Each row gives one of 9 crystals that contain europium. The columns hold the volume per atom and net spin moment per atom, as calculated with PBE+U in VASP.

| crystal | volume per atom (Å³) | net moment per atom (μB) |
|---|---|---|
| EuHfCu7 (C2/m) | 15.2 | 0.801 |
| Li6EuAl6 (C2/m) | 18.1 | 0.000 |
| Eu3Ga7Cu4 (C2/m) | 19.4 | 1.528 |
| EuAl7Ge3 (R-3c) | 20.1 | 0.651 |
| EuZn2GaGe (P4/nmm) | 20.3 | 1.404 |
| Eu3Au4Sn4 (I-43m) | 28.7 | 1.941 |
| Eu5In4Au2 (Pbam) | 30.0 | 3.274 |
| BaEuPbP2 (Cmc2_1) | 30.8 | 1.400 |
| Eu4CoSn (F-43m) | 31.8 | 4.864 |

Where the volume per atom is larger, the net spin moment per atom is mostly larger too. BaEuPbP2 has a larger volume per atom than Eu3Ga7Cu4, at 30.8 Å³ against 19.4 Å³. Yet its net spin moment per atom is smaller, at 1.400 μB against 1.528 μB.